The calculations cover 9 crystals of space group C2/m that contain molybdenum. They were run with PBEsol in VASP. The table collects the resulting density and mean nearest-neighbour distance. The column for mean atomic mass comes from the chemical formula alone.

```
crystal	mean atomic mass (u)	density (g/cm³)	mean nearest-neighbour distance (Å)
K2MoO4	34	3.14	2.0280
WMoB8	37	7.21	1.8653
Cr2Mo2C3	47	7.63	1.9828
Zr3MoC4	52	7.25	2.2498
V3Ni8Mo	60	8.86	2.4884
Ta4WMo3N8	82	13.26	2.1835
NbMo3	95	10.00	2.7222
WMo5	111	11.92	2.7135
W6Mo	171	18.14	2.7283
```

The mean nearest-neighbour distance is largest for W6Mo (2.7283 Å). It is smallest for WMoB8 (1.8653 Å). The mean atomic mass and the mean nearest-neighbour distance tend to go together. A higher mean atomic mass mostly comes with a larger mean nearest-neighbour distance. WMoB8 and K2MoO4 do not fit the tendency. WMoB8 has a higher mean atomic mass (37 u, against 34 u for K2MoO4). Its mean nearest-neighbour distance is smaller all the same (1.8653 Å, against 2.0280 Å).